Values: maximum shift of a host atom and outward shift of the neighbours of 20 point defects in crystals that contain platinum, obtained from EAM calculations run in LAMMPS.

| crystal | crystal structure | defect | max. shift of a host atom (Å) | mean outward shift of neighbours (Å) |
|---|---|---|---|---|
| Fe6NiPt | Fm-3m | Fe-on-Ni antisite, cell of 32 atoms | 0.00 | -0.004 |
| Fe3CoNiPt | P3m1 | Co-on-Fe antisite (next to 3 Co, 6 Fe, 3 Ni and 2 Pt), cell of 36 atoms | 0.01 | 0.002 |
| Pt6WMo2 | C2/m | W-on-Mo antisite, cell of 27 atoms | 0.01 | 0.006 |
| PdPt | R-3m | Pd-on-Pt antisite, cell of 32 atoms | 0.01 | 0.005 |
| Pt | fcc | Pt vacancy, cell of 26 atoms | 0.02 | -0.018 |
| Ni2PdPt | Pmmm | Pd-on-Pt antisite, cell of 32 atoms | 0.02 | 0.013 |
| Cu3AgPt | R3m | Ag-on-Pt antisite, cell of 35 atoms | 0.03 | 0.020 |
| FeNi6Pt | P4/mmm | Pt-on-Ni antisite (next to 4 Fe and 8 Ni), cell of 32 atoms | 0.04 | 0.029 |
| Au3Pt5 | I4/mmm | Pt-on-Au antisite (next to 4 Au and 8 Pt), cell of 32 atoms | 0.04 | -0.034 |
| Al6CuPt | P4/mmm | Al-on-Pt antisite, cell of 32 atoms | 0.04 | 0.020 |
| AgPt | R-3m | Pt-on-Ag antisite, cell of 32 atoms | 0.05 | -0.021 |
| Pd2Pt | I4/mmm | Pd vacancy, cell of 26 atoms | 0.05 | -0.036 |
| CoNiPt | P3m1 | Ni vacancy, cell of 26 atoms | 0.06 | -0.020 |
| CoPt | P4/mmm | Pt vacancy, cell of 31 atoms | 0.08 | -0.057 |
| Fe2Co3Pt3 | P-4m2 | Co vacancy (next to 4 Co, 4 Fe and 4 Pt), cell of 31 atoms | 0.08 | -0.028 |
| FeNiPt2 | P4/mmm | Fe vacancy, cell of 31 atoms | 0.09 | -0.032 |
| CoNiPt2 | Cmmm | Ni vacancy, cell of 31 atoms | 0.10 | -0.032 |
| CoCuPt2 | Pmmm | Pt vacancy, cell of 31 atoms | 0.12 | -0.065 |
| Fe12PdPt3 | I4/mmm | Fe vacancy (next to 8 Fe and 4 Pt), cell of 31 atoms | 0.13 | -0.032 |
| Al2NiCuPt | P3m1 | Pt vacancy, cell of 29 atoms | 1.06 | -0.187 |

Crystals with a larger maximum shift of a host atom mostly have a smaller outward shift of the neighbours. Compare the Pt-on-Ni antisite in FeNi6Pt and the Fe-on-Ni antisite in Fe6NiPt: the maximum shift of a host atom is 0.04 Å against 0.00 Å, so larger for the Pt-on-Ni antisite in FeNi6Pt, but the outward shift of the neighbours of the Pt-on-Ni antisite in FeNi6Pt, 0.029 Å, is larger than the -0.004 Å of the Fe-on-Ni antisite in Fe6NiPt. Of all entries, the Pt vacancy in Al2NiCuPt has the largest maximum shift of a host atom, at 1.06 Å, while the Fe-on-Ni antisite in Fe6NiPt has the smallest, at 0.00 Å. The 4 crystals that contain copper have a mean maximum shift of a host atom of 0.31 Å, the others one of 0.05 Å.